Densities of states near the Fermi level of crystals that contain germanium

I calculated the densities of states near the Fermi level of 10 crystals that contain germanium with LAK in VASP 6.6.1, and the table below lists the results. Before these runs, the structures were relaxed with PBEsol. I took the mean atomic mass from the formula, not from the calculations.

| crystal | structure | mean atomic mass (u) | DOS within 0.2 eV of the Fermi level (states/eV per atom) |
|---|---|---|---|
| NiGe | zinc blende | 65.66 | 0.5 |
| NiGe | NiAs type | 65.66 | 0.4 |
| MoGeSnC | Pmm2 | 74.83 | 0.4 |
| TiNiSiGe | Pmn2_1 | 51.82 | 0.3 |
| NiPtSiGe | Pmn2_1 | 88.62 | 0.2 |
| CoPdPt2Si2Ge2 | I4mm | 94.62 | 0.2 |
| MoGe2 | I4/mmm | 80.40 | 0.1 |
| GeSn5 | P3m1 | 111.03 | 0.0 |
| SiGe2Sn | R3m | 73.01 | 0.0 |
| Ge3Sn5 | P-43m | 101.43 | 0.0 |

Taking only the 4 crystals that contain nickel, I get a mean density of states near the Fermi level of 0.3 states/eV per atom. The others give 0.1 states/eV per atom. Where the mean atomic mass is higher, the density of states near the Fermi level is usually lower. The rule is not strict. CoPdPt2Si2Ge2 and SiGe2Sn do not fit the trend: mean atomic mass 94.62 u against 73.01 u, yet density of states near the Fermi level 0.2 states/eV per atom against 0.0 states/eV per atom, so the density of states near the Fermi level of CoPdPt2Si2Ge2 is higher.